# Calculated outward shift of the neighbours and maximum shift of a host atom of arsenic vacancies

We calculated the outward shift of the neighbours and maximum shift of a host atom for 8 arsenic vacancies using PBEsol in VASP 6.6.1, and the results are gathered in the table.

```
crystal    crystal structure                                       defect  mean outward shift of neighbours (Å)  max. shift of a host atom (Å)
CdAs2O6                P-31m                 As vacancy, cell of 26 atoms                                   0.1                            0.1
GaAlAs2                   Cm   As vacancy (site 6 of 6), cell of 35 atoms                                  -0.2                            0.4
AlGa2As3                P3m1  As vacancy (next to 4 Ga), cell of 23 atoms                                  -0.2                            0.6
In4AsP3                I-42m                 As vacancy, cell of 31 atoms                                  -0.2                            0.3
Al2SbAs                P-4m2                 As vacancy, cell of 31 atoms                                  -0.3                            0.5
In5Sb3As2                R3m   As vacancy (site 1 of 2), cell of 29 atoms                                  -0.3                            1.1
CaAlAs                  P3m1                 As vacancy, cell of 26 atoms                                  -0.5                            1.4
AlB5As6                   Pm   As vacancy (site 4 of 6), cell of 23 atoms                                  -0.6                            2.2
```

Of all entries, the As vacancy in AlB5As6 has the largest maximum shift of a host atom (2.2 Å) and the As vacancy in CdAs2O6 has the smallest maximum shift of a host atom (0.1 Å). The maximum shift of a host atom mostly runs against the outward shift of the neighbours. Crystals whose outward shift of the neighbours is larger generally show a smaller maximum shift of a host atom. There are exceptions, the As vacancy in AlGa2As3 among them. Its outward shift of the neighbours (-0.2 Å) is larger than that of the As vacancy in Al2SbAs (-0.3 Å), while its maximum shift of a host atom (0.6 Å) is larger than that of the As vacancy in Al2SbAs (0.5 Å).